The table lists the density and volume per atom of 13 crystals that contain sulfur, calculated with MACE-MPA-0 in MACE.

| crystal | density (g/cm³) | volume per atom (Å³) |
|---|---|---|
| Cu6SeS5 (Cm) | 4.88 | 17.599 |
| NiSbS (P2_13) | 6.67 | 17.632 |
| HfVS4 (Pc) | 5.50 | 17.994 |
| NaVS2 (C2/m) | 3.18 | 18.005 |
| ZrS (P4/nmm) | 5.65 | 18.118 |
| LiTaGaS4 (Imma) | 4.62 | 19.803 |
| TiSnS4 (Cmmm) | 3.79 | 21.526 |
| AlGaCdS4 (I-4) | 3.43 | 23.343 |
| Na3PSe2S2 (Cc) | 2.81 | 23.769 |
| AlCd2AgS4 (Pmn2_1) | 4.21 | 24.082 |
| ZnCd5S6 (R3) | 4.51 | 25.148 |
| Pb8SeS7 (P2/m) | 7.37 | 27.626 |
| Hg4Te2SeS (Pm) | 7.32 | 33.136 |

For these crystals, knowing the density says little about the volume per atom. Mean atomic mass in u divided by volume per atom in Å³ gives the density in u/Å³. Multiplying by 1.6605 converts it to g/cm³. The density of Pb8SeS7, 7.37 g/cm³, is the highest value in the table, and that of Na3PSe2S2, 2.81 g/cm³, is the lowest.